## Table of maximum gap near the Fermi level, maximum shift of a host atom and outward shift of the neighbours for point defects in crystals that contain selenium

The table lists maximum gap near the Fermi level, maximum shift of a host atom and outward shift of the neighbours for 11 point defects in crystals that contain selenium, calculated at the PBE level with VASP.

```
crystal      crystal structure                                                                  defect  max. gap near the Fermi level (eV)  max. shift of a host atom (Å)  mean outward shift of neighbours (Å)
Cd8Te6SeS                 Pmm2                              Te vacancy (site 3 of 3), cell of 31 atoms                                 1.0                           0.89                                 −0.13
MgZnCd2Se4                 I-4                                     Mg-on-Zn antisite, cell of 32 atoms                                 1.2                           0.08                                  0.08
Sn2Pb3SeS4                  Cm                              Pb vacancy (site 2 of 3), cell of 29 atoms                                 0.4                           0.29                                  0.17
BiSb3Te3Se3                  –             Se vacancy (next to 2 Bi and 4 Sb), sheet, cell of 19 atoms                                 0.3                           0.27                                 −0.10
Mg3Cd3Te5Se               P3m1                              Te vacancy (site 1 of 5), cell of 35 atoms                                 0.9                           1.13                                 −0.44
GaTlSeS                      –                              Tl-on-Ga antisite, sheet, cell of 36 atoms                                 0.5                           1.50                                  0.53
Mo3Se2S4                     –                               S-on-Se antisite, sheet, cell of 36 atoms                                 1.6                           0.05                                 −0.01
ZnCd2TeSeS                Pmm2                       Zn-on-Cd antisite (site 1 of 4), cell of 24 atoms                                 0.4                           0.17                                 −0.16
Cd2TeSe                   P3m1  Te vacancy, +1.5% biaxial strain in the (0001) plane, cell of 35 atoms                                 0.6                           0.78                                 −0.34
ZnCd2TeSe2                P3m1                    Se vacancy (next to 3 Cd and 1 Zn), cell of 23 atoms                                 1.0                           1.09                                 −0.09
Pb4TeSeS2                 P2/m                        Te-on-S antisite (site 1 of 2), cell of 32 atoms                                 0.2                           0.16                                  0.14
```

Among these crystals, the largest maximum gap near the Fermi level belongs to the S-on-Se antisite in Mo3Se2S4 and the smallest maximum gap near the Fermi level to the Te-on-S antisite in Pb4TeSeS2. Knowing the outward shift of the neighbours of a crystal here says little about its maximum gap near the Fermi level.